Elastic constant C33, elastic constant C12, Young's modulus and maximum zone-centre phonon frequency without LO shift of crystals that contain magnesium

Below are 8 crystals that contain magnesium. For each one the table gives the elastic constant C33, elastic constant C12, Young's modulus and maximum zone-centre phonon frequency without LO shift, as calculated with PET-MAD-S 1.6 in UPET.

| crystal | structure | C33 (GPa) | C12 (GPa) | Young's modulus (GPa) | max. phonon at Γ, no LO shift (cm⁻¹) |
|---|---|---|---|---|---|
| Mg2Cu2AsP | P-6m2 | 100 | 115.1 | 50 | 294 |
| Mg5Cd3S8 | P3m1 | 96 | 50.0 | 50 | 404 |
| MgSnCS | R3m | 118 | 45.6 | 65 | 672 |
| MgGePb2N4 | I-4 | 92 | 91.3 | 66 | 692 |
| MgGeSeS | R3m | 108 | 46.2 | 70 | 266 |
| MgTi4InC2 | P-6m2 | 204 | 51.5 | 188 | 623 |
| Mg4Sb2O9 | P-3c1 | 279 | 105.2 | 232 | 753 |
| MgTiB4 | P6/mmm | 316 | 20.9 | 334 | 760 |

On average, the Young's modulus is 62 GPa for the 3 crystals that contain sulfur, and 174 GPa for the others. There is a general tendency for the elastic constant C33 to be higher in crystals whose Young's modulus is higher. Exceptions exist. For MgGePb2N4, the Young's modulus is 66 GPa and the elastic constant C33 92 GPa, for Mg2Cu2AsP they are 50 GPa and 100 GPa, so the Young's modulus of MgGePb2N4 is higher while its elastic constant C33 is lower.